Using PBEsol in VASP, we computed the density and mean nearest-neighbour distance of 6 crystals that contain tungsten. The table summarizes these results. We list the mean atomic mass for reference. It derives from the formula, not from the calculations.

| crystal | structure | mean atomic mass (u) | density (g/cm³) | mean nearest-neighbour distance (Å) |
|---|---|---|---|---|
| Zr3WO8 | P1 | 48.79 | 7.171 | 2.05 |
| KCuWN2 | P-4m2 | 62.90 | 6.324 | 2.19 |
| MgZn3W4N8 | C2/m | 66.74 | 11.367 | 2.13 |
| ZrTa2W2C5 | Imm2 | 88.09 | 13.357 | 2.20 |
| WGe | Pmma | 128.24 | 14.263 | 2.68 |
| TiW3 | Fm-3m | 149.85 | 16.028 | 2.72 |

Crystals with a higher mean atomic mass tend to have a larger mean nearest-neighbour distance. The trend is not strict. MgZn3W4N8 and KCuWN2 form an exception. MgZn3W4N8 leads in mean atomic mass, with 66.74 u against 62.90 u. Its mean nearest-neighbour distance is smaller nonetheless, with 2.13 Å against 2.19 Å. The mean nearest-neighbour distance spans from 2.05 Å for Zr3WO8 to 2.72 Å for TiW3.